Results for crystals of space group P4/m: band gaps

Using GPAW with HSE06@PBE, I obtained the band gaps of 19 crystals of space group P4/m, listed in the table below. Prior to these calculations, the crystal structures were relaxed with PBE. The mean atomic mass follows from the formula alone and is not a result of the calculations.

```
crystal	mean atomic mass (u)	band gap (eV)
Li2TaPO6	32	3.669
Li2TaNbO6	38	3.860
Na2TaNbO6	42	3.768
MoTe3O12	42	1.996
Sr2ZrSnO6	48	4.819
Sr4Zr2SnPbO12	53	3.160
Sr2ZrHfO6	54	5.283
Sr2HfSnO6	57	4.957
TaNbAg2O6	59	3.298
Rb4BrClF2	62	4.768
Sr2HfPbO6	66	2.789
Na2LiSbI6	94	0.622
KNa2SbI6	97	0.799
Li2SnPbI6	110	1.503
Na2SnPbI6	113	1.493
Cs2GeSnI6	122	0.992
Cs2CdSnI6	126	1.164
Cs2SnPbI6	135	1.517
Tl12Br8NF	142	1.685
```

In this set, the band gap is largest for Sr2ZrHfO6 and smallest for Na2LiSbI6. The mean atomic mass and the band gap mostly move in opposite directions in this table: a higher mean atomic mass usually goes with a smaller band gap. The tendency does not hold for Tl12Br8NF and Na2LiSbI6. The mean atomic mass of Tl12Br8NF is higher (142 u, against 94 u for Na2LiSbI6). Its band gap is larger (1.685 eV, against 0.622 eV).